**Data set on point defects in crystals that contain scandium: distance to the site's neighbours, change in volume per atom and substitution energy**

The table below lists the distance to the site's neighbours, change in volume per atom and substitution energy of 13 point defects in crystals that contain scandium, as calculated with PBEsol in VASP.

| crystal | crystal structure | defect | mean distance to neighbours (Å) | change in volume (%) | substitution energy (eV) |
|---|---|---|---|---|---|
| ScInN2 | P4/mmm | Si-doped, cell of 32 atoms | 2.053 | -1.9 | -1.1 |
| ScAlO3 | Pnma | Hf-doped, cell of 40 atoms | 2.226 | 0.5 | 2.2 |
| Sc2S3 | C2/m | Se-doped, cell of 30 atoms | 2.656 | 0.7 | 0.5 |
| ScNi2 | cubic Laves | Cu-doped, cell of 24 atoms | 2.418 | 0.5 | 0.4 |
| Sc3AlN4 | R-3m | Hg-doped, cell of 32 atoms | 2.299 | 3.3 | 6.8 |
| ScAl | CsCl type | Hf-doped, cell of 32 atoms | 2.894 | -0.3 | 0.5 |
| YSc4N5 | R-3m | Si-doped, cell of 30 atoms | 2.546 | 4.0 | 6.5 |
| Sc4AlN5 | I4/m | C-doped, cell of 30 atoms | 2.199 | 0.8 | 4.1 |
| ScTaGe2Te2 | P4mm | Si-doped, cell of 24 atoms | 2.723 | -0.5 | 0.0 |
| ScTaO4 | I4_1md | W-doped, cell of 36 atoms | 1.973 | -0.3 | 3.5 |
| Mg2Sc | P6_3/mmc | Li-doped, cell of 24 atoms | 3.194 | -0.6 | 0.2 |
| ScAl2InN4 | I-4 | Pb-doped, −1% biaxial strain in the (001) plane, cell of 32 atoms | 2.284 | 1.1 | 2.3 |
| MgSc2S4 | spinel | Ti-doped, cell of 28 atoms | 2.474 | -1.3 | 1.7 |

When the crystals are compared in pairs, the one with the larger change in volume per atom usually also has the higher substitution energy. A counterexample is Se-doped Sc2S3, whose change in volume per atom (0.7 %) is larger than that of W-doped ScTaO4 (-0.3 %) but whose substitution energy (0.5 eV) is lower than the value for W-doped ScTaO4 (3.5 eV).

Of the crystals listed, Si-doped YSc4N5 has the largest change in volume per atom, 4.0 %, and Si-doped ScInN2 has the smallest change in volume per atom, -1.9 %. The 5 crystals that contain nitrogen have a mean change in volume per atom of 1.5 %, against -0.2 % for the rest.

Neutral defects are considered, with energies referred to the pure elements as the source and sink of atoms.